### Comparison of mean nearest-neighbour distance and minimum direct gap across sheets that contain tin

This table collects the mean nearest-neighbour distance and minimum direct gap of 7 sheets that contain tin. The values come from optB88-vdW calculations carried out in CP2K.

```
crystal            form  mean nearest-neighbour distance (Å)  minimum direct gap (eV)
Hf2SnS6        2 layers                               2.5362                     1.45
CdSnP2S6   single layer                               2.2072                     2.19
CdSnBi2S6  single layer                               2.5943                     1.05
ZrSnS4     single layer                               2.5794                     0.72
CdSnAs2S6  single layer                               2.3329                     1.44
CdSnSb2S6  single layer                               2.4889                     1.31
BaSnPCl    single layer                               2.9214                     1.27
```

At the two ends of the range in minimum direct gap stand CdSnP2S6, with 2.19 eV, and ZrSnS4, with 0.72 eV. Where the mean nearest-neighbour distance is larger, the minimum direct gap is mostly smaller. An exception is BaSnPCl. With a larger mean nearest-neighbour distance than ZrSnS4 (2.9214 Å and 2.5794 Å), it has the larger minimum direct gap (1.27 eV and 0.72 eV).